Formation energy, volume per atom and density for a set of crystals that contain sodium

Here we give the formation energy, volume per atom and density of 13 crystals that contain sodium. The values come from PBEsol calculations in VASP. The mean atomic mass comes from the formula alone, not from the calculations.

```
crystal                mean atomic mass (u)  formation energy (eV/atom)  volume per atom (Å³)  density (g/cm³)
Na2HfZnO4 (C2/m)                      44.23                      −2.356                 11.50              6.4
NaMoO3F (P2_1/m)                      30.99                      −2.271                 13.59              3.8
NaIF2 (R-3m)                          46.97                      −1.741                 22.22              3.5
Na4InBH8Cl2O8 (P-4m2)                 17.69                      −1.528                 11.61              2.5
KNa3Br2O (Immm)                       40.55                      −1.466                 24.47              2.8
NaAgCl2 (P4/nmm)                      50.44                      −1.124                 20.91              4.0
NaInS2 (I-42d)                        50.48                      −0.862                 26.13              3.2
Na2PO8F (P3)                          18.66                      −0.762                 18.06              1.7
Na3PSe4 (P-42_1c)                     51.98                      −0.740                 23.66              3.6
BaNa2CdSb2 (Pmc2_1)                   89.87                      −0.617                 30.47              4.9
K2NaN9 (C2/m)                         18.94                      −0.221                 18.04              1.7
NaAu4Bi2 (R-3m)                      175.55                      −0.047                 22.56             12.9
K3NaAl2In2 (P-4m2)                    52.99                       0.108                 27.11              3.2
```

Of all crystals here, BaNa2CdSb2 has the largest volume per atom. Its value is 30.47 Å³. The smallest volume per atom belongs to Na2HfZnO4, with 11.50 Å³. The volume per atom and the mean atomic mass tend to rise together. A larger volume per atom usually comes with a higher mean atomic mass.

Compare Na2PO8F and Na2HfZnO4: volume per atom 18.06 Å³ and 11.50 Å³, mean atomic mass 18.66 u and 44.23 u. Here the crystal with the larger volume per atom has the lower mean atomic mass, against the trend. Compare KNa3Br2O with NaAgCl2 as well. Their volumes per atom are 24.47 Å³ and 20.91 Å³, so the volume per atom of KNa3Br2O is larger. Their mean atomic masses are 40.55 u and 50.44 u. The mean atomic mass of KNa3Br2O is thus lower, which again goes against the trend. The volume per atom averages 15.85 Å³ over the 5 crystals that contain oxygen. Over the other crystals it averages 23.89 Å³. NaIF2 and NaAu4Bi2 have nearly the same volume per atom: 22.22 Å³ and 22.56 Å³. Their mean atomic mass differs clearly, 46.97 u against 175.55 u. Not every crystal here may be possible to make. Calculations of this kind cannot tell, and some are known only on paper.